This table covers 9 films with (001) faces. For each, it gives the mean nearest-neighbour distance and surface energy, calculated with MACE-MPA-0 in MACE.

```
crystal       crystal structure    film  mean nearest-neighbour distance (Å)  surface energy (J/m²)
Ti2N(001)                rutile   6.0 Å                                1.978                  2.550
TiSi(001)                  Pnma   7.5 Å                                2.448                  2.343
FeCo(001)                  Imma   8.1 Å                                2.433                  2.295
NiSi(001)                  Pnma   8.2 Å                                2.284                  1.881
NiPdSi2(001)             P2_1/m  11.9 Å                                2.323                  1.560
ZrN(001)              rock salt   9.1 Å                                2.231                  1.381
Ni2SiGe(001)             P2_1/m  11.3 Å                                2.318                  1.304
Ag3Sn(001)                 Pmmn  15.8 Å                                2.964                  0.548
V4GaS8(001)               F-43m   9.8 Å                                2.299                  0.291
```

Here, knowing the surface energy says little about the mean nearest-neighbour distance. Ti2N(001) has the highest surface energy, 2.550 J/m². V4GaS8(001) has the lowest surface energy, 0.291 J/m².